I ran PBE+D3 calculations in GPAW for 9 crystals with the antifluorite structure, and the table collects their lattice parameters a. I took the mean atomic mass straight from the formula, not from the calculations.

```
crystal  mean atomic mass (u)   a (Å)
Li2Se                      31  5.9055
Mg2Ge                      40  6.3395
K2Te                       69  8.1518
Li2Te                      47  6.4083
Ga2Au                     112  6.1175
Mg2Sn                      56  6.7310
Li2O                       10  4.5985
Li2S                       15  5.6281
Mg2Si                      26  6.2827
```

Crystals with a larger lattice parameter a mostly have a higher mean atomic mass as well, though not in every case. One exception is Li2Te: its lattice parameter a is larger than that of Ga2Au (6.4083 Å against 6.1175 Å), yet its mean atomic mass is lower (47 u against 112 u). Lattice parameter a ranges from 4.5985 Å for Li2O up to 8.1518 Å for K2Te. Averaged over the 4 crystals that contain lithium, the lattice parameter a is 5.6351 Å, against 6.7245 Å for the rest.